# Crystals that contain aluminium: net spin moment per atom, degree of spin polarisation near the Fermi level, density of states near the Fermi level and mean nearest-neighbour distance

Here is what I got for 6 crystals that contain aluminium. The table lists their net spin moment per atom, degree of spin polarisation near the Fermi level, density of states near the Fermi level and mean nearest-neighbour distance, all calculated with PBEsol in VASP 6.6.1.

| crystal | structure | net moment per atom (μB) | degree of spin polarisation (%) | DOS within 0.2 eV of the Fermi level (states/eV per atom) | mean nearest-neighbour distance (Å) |
|---|---|---|---|---|---|
| MnAl2CoPt4 | R-3m | 0.73 | 53.0 | 0.9 | 2.6015 |
| ZrVAl6 | P4/mmm | 0.20 | 31.6 | 0.6 | 2.7506 |
| Al4Co2NiIr | P4/mmm | 0.09 | 31.1 | 0.4 | 2.4848 |
| Mn4AlGa3 | Pmmm | 1.18 | 28.0 | 0.5 | 2.5967 |
| Al4CoNiIr2 | P4/mmm | 0.04 | 16.8 | 0.4 | 2.5309 |
| Y2AlFe2Sb | Amm2 | 0.41 | 11.3 | 1.0 | 2.6484 |

The density of states near the Fermi level and the mean nearest-neighbour distance follow each other fairly well: a higher density of states near the Fermi level mostly means a larger mean nearest-neighbour distance, with some exceptions. One case that doesn't fit is MnAl2CoPt4 compared with ZrVAl6. The density of states near the Fermi level of MnAl2CoPt4 is 0.9 states/eV per atom and that of ZrVAl6 is 0.6 states/eV per atom, but the mean nearest-neighbour distance of MnAl2CoPt4 (2.6015 Å) is smaller than the 2.7506 Å of ZrVAl6.